### Calculated band gaps of crystals that contain rubidium

The table below lists the band gaps of 15 crystals that contain rubidium, calculated with G0W0@PBE in VASP. Before these calculations, the structures had been relaxed with a different method, PBEsol. You can get the mean atomic mass from the formula alone, without any calculation of the crystal.

| crystal | structure | band gap (eV) | mean atomic mass (u) |
|---|---|---|---|
| RbLiMgF4 | P4/mmm | 9.395 | 27.53 |
| RbK2TaO8 | I-4 | 6.263 | 39.38 |
| RbCdF3 | cubic perovskite | 6.062 | 50.97 |
| RbO3F | R3m | 5.435 | 30.49 |
| CsRbLiInCl6 | F-43m | 5.381 | 55.28 |
| RbMgH3 | cubic perovskite | 4.341 | 22.56 |
| RbNaS | P4/nmm | 4.093 | 46.84 |
| RbYS2 | R-3m | 3.678 | 59.62 |
| RbScS2 | R-3m | 3.355 | 48.64 |
| Rb2O | antifluorite | 2.636 | 62.31 |
| RbLiO | P4/nmm | 2.157 | 36.14 |
| RbTlO2 | R-3m | 1.791 | 80.46 |
| Rb2Sn2O3 | R-3m | 1.673 | 65.19 |
| Rb3Au3Sb2 | R-3m | 1.502 | 136.35 |
| RbMg2AsSe | I-4m2 | 1.468 | 57.59 |

Among these crystals, RbMg2AsSe has the smallest band gap (1.468 eV) and RbLiMgF4 the largest (9.395 eV). Where the mean atomic mass is higher, the band gap is usually smaller. Not every pair follows this. For CsRbLiInCl6 and RbLiO the mean atomic mass is 55.28 u and 36.14 u, and the band gap is 5.381 eV and 2.157 eV, so CsRbLiInCl6 has the higher mean atomic mass but the larger band gap. The same happens with RbK2TaO8 and RbMgH3: the mean atomic mass of RbK2TaO8 is higher (39.38 u against 22.56 u), but its band gap of 6.263 eV is larger than the 4.341 eV of RbMgH3. The 3 crystals that contain fluorine have a mean band gap of 6.964 eV, the others one of 3.195 eV.

Calculations like these do not tell us whether all of these crystals can be made. Some of them exist only on paper.